Below are 8 crystals of the CsCl type that contain nickel. Their Fermi velocity and formation energy were computed at the PBEsol level with VASP.

```
crystal  mean Fermi velocity (×10⁵ m/s)  formation energy (eV/atom)
NiAg                              2.320                      0.2986
NiMo                              3.356                      0.2749
NiSn                              6.078                     -0.0468
MgNi                              4.153                     -0.1099
TiNi                              3.491                     -0.3622
YNi                               6.459                     -0.3628
ZrNi                              4.428                     -0.3656
NiSi                              6.875                     -0.3866
```

There is a general trend between the Fermi velocity and the formation energy. It is not strict, but a higher Fermi velocity mostly means a lower formation energy. An exception to the trend: NiSn has a higher Fermi velocity than TiNi (6.078 ×10⁵ m/s against 3.491 ×10⁵ m/s), but a higher formation energy (-0.0468 eV/atom against -0.3622 eV/atom). Of all the crystals, NiSi has the highest Fermi velocity, with 6.875 ×10⁵ m/s. At the other end stands NiAg, with 2.320 ×10⁵ m/s.